Calculations with MACE-MPA-0 in MACE supply the formation energy and volume per atom of 13 crystals that contain calcium, which the following table sets side by side. One column, the mean atomic mass, stands apart: the formula determines it, not the calculations.

| crystal | structure | formation energy (eV/atom) | mean atomic mass (u) | volume per atom (Å³) |
|---|---|---|---|---|
| CaGa4 | C2/m | −0.379 | 63.79 | 20.540 |
| CaZrBi2 | R-3m | −0.562 | 137.32 | 30.227 |
| CaCoPdAs2 | I-4m2 | −0.599 | 71.05 | 17.969 |
| Ba3Ca2Bi3 | P-4m2 | −0.653 | 139.89 | 41.847 |
| CaCuSnO4 | I4mm | −1.680 | 40.90 | 12.183 |
| Ca2CuOsO6 | Fm-3m | −1.771 | 42.99 | 12.268 |
| CaZnC2O6 | R-3 | −2.016 | 22.55 | 11.175 |
| Ca2RuO4 | Cmce | −2.256 | 35.03 | 12.726 |
| Ca2LiGaO4 | P4/mmm | −2.257 | 27.60 | 12.399 |
| BaCaAlRuO6 | F-43m | −2.373 | 40.15 | 12.024 |
| Ca2GeO4 | P6_3mc | −2.442 | 30.97 | 15.280 |
| CaZrAl2O6 | P4/mmm | −3.034 | 28.13 | 10.000 |
| CaLa2ZrO6 | P2_1/c | −3.517 | 50.51 | 14.898 |

Where the volume per atom is larger, the mean atomic mass tends to be higher too. With a volume per atom of 15.280 Å³, Ca2GeO4 outranks Ca2CuOsO6 at 12.268 Å³. Its mean atomic mass, however, comes out lower: 30.97 u for Ca2GeO4 against 42.99 u for Ca2CuOsO6. Ba3Ca2Bi3 has the largest volume per atom in the table, 41.847 Å³, while CaZrAl2O6 has the smallest, 10.000 Å³.